Results for crystals of space group R3m: elastic constant C11, elastic constant C44 and volume per atom

The values below are elastic constant C11, elastic constant C44 and volume per atom of 20 crystals of space group R3m, computed with PBE as implemented in the unnamed code.

```
crystal      C11 (GPa)  C44 (GPa)  volume per atom (Å³)
Rb2PtBr3Cl3      17.57          5                 32.35
VAu3Se3S         49.94         17                 27.32
GaIn4Sb5         67.54         18                 35.23
In2SbAs          72.72         19                 33.01
Cd3Hg2Se2S3      74.04         13                 27.82
Zr4SeS7          76.22         24                 24.36
InAlSb2          77.29         21                 33.17
ZnCdSe2          77.39         17                 26.56
Mg3ZnSe3S        80.68         17                 25.10
MgZnSe2          81.88         17                 25.23
CdZnS2           92.58         20                 23.00
In2AsP           94.93         24                 27.99
In5AsP4         102.96         26                 27.05
In4P3N          103.52         27                 23.76
AlGaSbAs        106.16         30                 26.67
MgBe3Te2S2      109.34         29                 20.75
Al2Ga2SbAs3     112.12         32                 25.11
Si9Ge5          162.72         52                 21.52
KNbO3           194.97         24                 13.42
GaInO3          261.27         79                 11.98
```

Of all entries, GaIn4Sb5 has the largest volume per atom, 35.23 Å³, and GaInO3 the smallest, 11.98 Å³. The elastic constant C11 generally runs against the volume per atom: a larger volume per atom mostly comes with a lower elastic constant C11. In2AsP has a larger volume per atom than Zr4SeS7 (27.99 Å³ against 24.36 Å³), yet its elastic constant C11 is higher: 94.93 GPa against 76.22 GPa. These calculations do not show whether all of these crystals can be made, and some exist only on paper.